The calculations used PET-OMat-S+D3(BJ) as implemented in UPET. They were carried out for 12 films that contain oxygen. The table gives the resulting mean nearest-neighbour distance and surface energy.

\begin{tabular}{lrrrr}
\hline
crystal & crystal structure & film & mean nearest-neighbour distance (Å) & surface energy (J/m²) \\
\hline
LaLuO3(11-20) & P3m1 & 3.7 Å & 2.1408 & 1.168 \\
Al2O3(0001) & R-3c & 6.6 Å & 1.7851 & 1.958 \\
NbGaO4(010) & Cmmm & 10.0 Å & 1.9693 & 0.583 \\
BeO(11-20) & wurtzite & 5.4 Å & 1.5642 & 1.871 \\
TiO2(110) & I4\_1/amd & 5.4 Å & 1.8238 & 1.244 \\
Ag2CO3(001) & P2\_1/m & 4.9 Å & 1.5603 & 0.591 \\
Sc2O3(0001) & R-3c & 4.8 Å & 1.9577 & 1.752 \\
GaBiO3(001) & Pcca & 19.8 Å & 1.9229 & 1.439 \\
Y2Si2O7(010) & P2\_1/c & 10.8 Å & 1.7403 & 1.215 \\
GeSnO4(100) & Cmmm & 12.9 Å & 1.9217 & 1.288 \\
Cu2O(111) & Pn-3m & 9.8 Å & 1.8359 & 1.200 \\
ZrHfO4(001) & P2\_1 & 15.8 Å & 2.0568 & 2.465 \\
\hline
\end{tabular}

Sorting the crystals by mean nearest-neighbour distance does not put them in any clear order of surface energy. A similar mean nearest-neighbour distance does not imply a similar surface energy. NbGaO4(010) has 1.9693 Å and Sc2O3(0001) has 1.9577 Å. The surface energies are 0.583 J/m² and 1.752 J/m². The surface energy ranges from 0.583 J/m² for NbGaO4(010) to 2.465 J/m² for ZrHfO4(001).